## Calculated values for point defects in crystals that contain sulfur, change in volume per atom, distance to the site's neighbours and maximum gap near the Fermi level

Using r2SCAN+D3(BJ) in the unnamed plane-wave code, we computed the change in volume per atom, distance to the site's neighbours and maximum gap near the Fermi level of 11 point defects in crystals that contain sulfur. The table summarizes what came out.

\begin{tabular}{lrrrrr}
\hline
crystal & crystal structure & defect & change in volume (\%) & mean distance to neighbours (Å) & max. gap near the Fermi level (eV) \\
\hline
CuInS2 & I-42d & C-doped, cell of 32 atoms & -2.5 & 2.0283 & 0.354 \\
W2Se3S & P3m1 & P-doped, cell of 24 atoms & -0.6 & 2.4124 & 0.636 \\
MoS2 & R3m & 12.5\% As & -1.4 & 2.5229 & 0.526 \\
Ga4Te3S & Cm & Zn-doped, cell of 32 atoms & -1.3 & 2.5568 & 0.755 \\
As2S3 & C2/m & Se-doped, cell of 30 atoms & 1.5 & 2.5717 & 0.725 \\
WS2 & P6\_3/mmc & Ge-doped, cell of 24 atoms & -0.5 & 2.6069 & 0.587 \\
ZnS & wurtzite & Ca-doped, cell of 36 atoms & 2.7 & 2.6151 & 2.809 \\
BaAu2SnS4 & C222\_1 & Bi-doped, cell of 32 atoms & 0.3 & 2.6604 & 1.042 \\
Pt2Sn3S10 & C2/m & Cl-doped, cell of 45 atoms & -0.3 & 2.7379 & 1.427 \\
Sc2S3 & Fddd & Br-doped, cell of 40 atoms & 0.2 & 2.7889 & 1.362 \\
Bi2Sb2Te5S & Pm & As-doped, cell of 40 atoms & -1.2 & 2.7906 & 0.588 \\
\hline
\end{tabular}

In most rows, a larger change in volume per atom is paired with a larger maximum gap near the Fermi level. Treat this as a tendency, not a rule. Se-doped As2S3 and Cl-doped Pt2Sn3S10 go against this tendency. The change in volume per atom of Se-doped As2S3 (1.5 %) is larger than that of Cl-doped Pt2Sn3S10 (−0.3 %), yet its maximum gap near the Fermi level (0.725 eV) is smaller than the maximum gap near the Fermi level of Cl-doped Pt2Sn3S10 (1.427 eV).

A second exception is Ge-doped WS2, which has a larger change in volume per atom than Zn-doped Ga4Te3S (−0.5 % against −1.3 %), yet its maximum gap near the Fermi level is smaller than that of Zn-doped Ga4Te3S (0.587 eV against 0.755 eV). Of the crystals listed, Ca-doped ZnS has the largest maximum gap near the Fermi level (2.809 eV) and C-doped CuInS2 has the smallest maximum gap near the Fermi level (0.354 eV).